Below are 8 films with (0001) faces. For each one the electron affinity, band gap and ionisation energy were calculated with r2SCAN, using VASP.

```
crystal,crystal structure,film,electron affinity (eV),band gap (eV),ionisation energy (eV)
LaCl3(0001),P6_3/m,4.4 Å,3.40,5.25,8.65
Ge3N4(0001),P6_3/m,4.6 Å,5.62,0.71,6.32
Bi(0001),R-3m,3.9 Å,4.10,0.72,4.83
Sn(0001),P6_3/mmc,"7.5 Å, H-capped",4.27,0.54,4.81
MgSiO3(0001),R-3,4.6 Å,0.86,3.75,4.60
Si2Ge2H(0001),–,"13 Å, H-capped, H at the surface",3.56,0.93,4.49
SiGe(0001),P-6m2,"19.4 Å, H-capped",3.64,0.76,4.41
Ge(0001),P6_3/mmc,"13.2 Å, H-capped",3.94,0.38,4.32
```

There is a trend. A larger band gap tends to go with a smaller electron affinity. Ge3N4(0001) has a larger band gap than Ge(0001) (0.71 eV against 0.38 eV). Yet its electron affinity is larger: 5.62 eV against 3.94 eV. Of all the crystals, LaCl3(0001) has the largest band gap. It is 5.25 eV. At the other end stands Ge(0001), with 0.38 eV.